Computed density of states near the Fermi level and mean nearest-neighbour distance of some crystals that contain rhodium

The table below lists the density of states near the Fermi level and mean nearest-neighbour distance of 10 crystals that contain rhodium, as calculated with LDA in the unnamed plane-wave code. The mean atomic mass follows from the formula of each crystal and is not among the calculated results.

```
crystal   structure  DOS within 0.2 eV of the Fermi level (states/eV per atom)  mean nearest-neighbour distance (Å)  mean atomic mass (u)
MnRhP4         P2/m                                                       0.32                               2.2323                 46.96
MnZnNiRh       Pmmm                                                       0.47                               2.4983                 70.48
MnAlNiRh       Pmmm                                                       0.41                               2.5034                 60.88
MnCoRhGe      F-43m                                                       0.38                               2.5079                 72.35
MnGaNiRh       Pmmm                                                       0.45                               2.5178                 71.57
RhTe2     CdI2 type                                                       0.52                               2.6188                119.37
MnInNiRh       Pmmm                                                       0.43                               2.6239                 82.84
TiRh      CsCl type                                                       1.40                               2.6362                 75.39
ZrRh      CsCl type                                                       0.88                               2.7952                 97.07
YRh       CsCl type                                                       0.55                               2.9013                 95.91
```

On the whole, the mean nearest-neighbour distance is larger where the density of states near the Fermi level is higher, though the tendency is not without exceptions. Compare MnZnNiRh with MnCoRhGe. The density of states near the Fermi level of MnZnNiRh is 0.47 states/eV per atom, that of MnCoRhGe 0.38 states/eV per atom, and yet the mean nearest-neighbour distance of MnZnNiRh (2.4983 Å) is smaller than that of MnCoRhGe (2.5079 Å). In the series MnAlNiRh 0.41 states/eV per atom, MnGaNiRh 0.45 states/eV per atom, MnInNiRh 0.43 states/eV per atom, only one element changes, moving down its group, but the density of states near the Fermi level neither rises nor falls all the way. Averaged over the 6 crystals that contain manganese, the density of states near the Fermi level is 0.41 states/eV per atom. Over the remaining crystals it is 0.84 states/eV per atom. The density of states near the Fermi level ranges from 0.32 states/eV per atom for MnRhP4 to 1.40 states/eV per atom for TiRh. Not every crystal considered here is necessarily one that can be made. Calculations of this type do not decide the question, and some of the crystals exist only on paper.